Crystals that contain fluorine: minimum direct gaps

For 9 crystals that contain fluorine, I calculated minimum direct gaps with PBEsol in CP2K, and the table collects them. For the structures themselves, a prior relaxation with r2SCAN was used. The column for mean atomic mass doesn't depend on the calculations at all, only on the formula.

```
crystal   structure  mean atomic mass (u)  minimum direct gap (eV)
BaClF        P4/nmm                  63.9                     5.75
RbSrCO3F      P-6m2                  36.0                     4.14
ZnF2         rutile                  34.5                     3.22
CoF2       P4_2/mnm                  32.3                     0.48
NiF2         rutile                  32.2                     1.29
FeF2         rutile                  31.3                     0.37
KSrCO3F       P-6m2                  29.4                     4.09
NaSrCO3F      P-6m2                  27.1                     3.49
CaF2         rutile                  26.0                     6.68
```

Of all entries, CaF2 shows the largest minimum direct gap, 6.68 eV, and FeF2 the smallest, 0.37 eV. There's no obvious connection between mean atomic mass and minimum direct gap in these numbers. In the series NaSrCO3F 3.49 eV, KSrCO3F 4.09 eV, RbSrCO3F 4.14 eV, each step down the group increases the minimum direct gap.